The values of lattice parameter c and lattice parameter b in the table come from PET-MAD-S 1.6 calculations in UPET on 10 crystals of space group Imma that contain copper.

| crystal | c (Å) | b (Å) |
|---|---|---|
| MgCuAg | 7.296 | 5.463 |
| CdCuAg | 7.235 | 5.520 |
| MgCuHg | 7.210 | 5.768 |
| LiCuAu | 7.166 | 5.475 |
| ZrAlCu | 7.163 | 5.253 |
| InCuAu | 7.087 | 5.620 |
| ZnCuAu | 7.063 | 5.527 |
| AlCuAg | 7.054 | 5.392 |
| MgZnCu | 7.044 | 5.034 |
| AlCu | 5.138 | 7.652 |

In this table, the lattice parameter b and the lattice parameter c show no clear relation. Of all entries, AlCu has the largest lattice parameter b, at 7.652 Å, and MgZnCu has the smallest, at 5.034 Å.